# Effective electron mass and band gap of crystals of two elements from calculation

The effective electron mass and band gap in this table belong to 6 crystals of two elements and result from calculations with PBE+D3(BJ) in Quantum ESPRESSO 7.5. Before these calculations, another method, PBEsol, relaxed the structures. The mean atomic mass is not a result of the calculations. It follows directly from the formula.

```
crystal  structure  electron mass (mₑ)  mean atomic mass (u)  band gap (eV)
BN        wurtzite               0.417                  12.4            5.3
SiO2            Cc               0.558                  20.0            5.6
GaN       wurtzite               0.175                  41.9            2.0
RbCl     rock salt               0.426                  60.5            5.1
CsCl     rock salt               0.410                  84.2            5.0
Cs2O          R-3m               0.370                  93.9            1.0
```

The effective electron mass is largest for SiO2, at 0.558 mₑ, and smallest for GaN, at 0.175 mₑ. Sort the table by effective electron mass, and the band gap mostly increases along with it. RbCl and BN go against the tendency. The effective electron mass of RbCl is larger (0.426 mₑ, compared with 0.417 mₑ), and still its band gap is smaller: 5.1 eV compared with 5.3 eV.